## Results for films that contain rhodium: work function and density of states near the Fermi level

For 7 films that contain rhodium, the work function and density of states near the Fermi level were calculated with RPBE, using SIESTA, and are collected in the table. The crystal structures had been relaxed beforehand with PBEsol.

\begin{tabular}{lrrrr}
\hline
crystal & crystal structure & film & work function (eV) & DOS within 0.2 eV of the Fermi level (states/eV per atom) \\
\hline
PtRh4(311) & – & 11 Å, Pt at the surface & 5.0 & 1.37 \\
FeRh(110) & CsCl type & 10.5 Å & 4.5 & 0.79 \\
Al2CuRh(110) & P4/mmm & 8.4 Å & 4.4 & 0.42 \\
Rh4Ru(311) & – & 11 Å, Ru at the surface & 4.3 & 1.56 \\
AlFe2Rh(110) & – & 8 Å, Rh at the surface & 4.1 & 0.98 \\
Co4Rh(110) & I4/m & 4.0 Å & 3.7 & 1.26 \\
RhPb2(101) & I4/mcm & 11.0 Å & 3.6 & 0.63 \\
\hline
\end{tabular}

The density of states near the Fermi level and the work function do not appear to be related in any clear way here. Of the listed crystals, PtRh4(311) has the largest work function, at 5.0 eV, and RhPb2(101) the smallest, at 3.6 eV.